Calculated quantities: transverse speed of sound and volume per atom. Set: 15 crystals of three elements. Method: SevenNet-0+D3(BJ). Program: SevenNet.

| crystal | structure | transverse speed of sound (km/s) | volume per atom (Å³) |
|---|---|---|---|
| Al2InN3 | Immm | 4.548 | 9.80 |
| Ga2InN3 | Immm | 3.437 | 10.79 |
| YNbO4 | P2/c | 3.305 | 12.41 |
| ScIn3O6 | R3 | 3.002 | 12.74 |
| TaNb5O15 | P1 | 2.884 | 13.24 |
| LiInO2 | P4_12_12 | 2.147 | 13.54 |
| TiNiSi | half-Heusler | 2.839 | 13.97 |
| Nb4Cu2O11 | C2/m | 1.727 | 14.11 |
| Na2Nb4O11 | C2/m | 2.409 | 14.74 |
| KTaO3 | R-3 | 2.306 | 15.27 |
| SrTeO3 | P2_1/m | 1.956 | 16.35 |
| Mg5SeS4 | Imm2 | 2.917 | 22.92 |
| MgCdS2 | R3m | 2.246 | 23.69 |
| Zn6Te5Se | C2 | 1.584 | 27.23 |
| In4BiSb3 | P-4m2 | 1.354 | 35.88 |

- On the whole, transverse speed of sound decreases as volume per atom increases. Entries with a larger volume per atom mostly show a lower transverse speed of sound.
- Mg5SeS4 and LiInO2 deviate from this tendency. Mg5SeS4 has the larger volume per atom of the two (22.92 Å³ against 13.54 Å³), yet its transverse speed of sound is higher than that of LiInO2 (2.917 km/s against 2.147 km/s).
- Volume per atom ranges from 9.80 Å³ for Al2InN3 to 35.88 Å³ for In4BiSb3.
- For the subset of 8 crystals that contain oxygen, the average volume per atom is 14.05 Å³. The complementary subset averages 20.61 Å³.